Table of electron affinity, ionisation energy and minimum direct gap for single layers

In this experiment the electron affinity, ionisation energy and minimum direct gap of 11 single layers were computed with PBE, and CP2K was used for all runs. The table collects the results. Before these calculations, the crystal structures had been relaxed with PBE+D3(BJ).

| crystal | electron affinity (eV) | ionisation energy (eV) | minimum direct gap (eV) |
|---|---|---|---|
| HfSn2S6 | 5.8 | 6.9 | 1.5 |
| Hf3TiS8 | 5.6 | 6.4 | 0.7 |
| NaNbCl6 | 5.4 | 7.6 | 2.2 |
| ZrHfS4 | 5.3 | 6.5 | 1.2 |
| PtO2 | 5.3 | 6.9 | 2.1 |
| Re3S4Cl | 5.1 | 6.7 | 1.6 |
| PtSnS4 | 4.9 | 6.2 | 1.8 |
| WS3 | 4.7 | 5.8 | 1.1 |
| Sb2S3 | 4.4 | 5.6 | 1.3 |
| HfCdCl6 | 4.3 | 8.0 | 3.8 |
| YScCl6 | 4.2 | 8.3 | 4.1 |

In the minimum direct gap column, the top value is found for YScCl6 and the bottom value for Hf3TiS8, 4.1 eV and 0.7 eV respectively. Crystals with a larger minimum direct gap tend to have a higher ionisation energy as well. Sb2S3 and Hf3TiS8 go against this tendency: Sb2S3 has the larger minimum direct gap (1.3 eV against 0.7 eV), yet its ionisation energy is lower, 5.6 eV against 6.4 eV. Another case of this kind involves PtSnS4 and HfSn2S6. Although PtSnS4 has the larger minimum direct gap of the two, 1.8 eV compared with 1.5 eV, its ionisation energy of 6.2 eV is lower than the value of 6.9 eV found for HfSn2S6.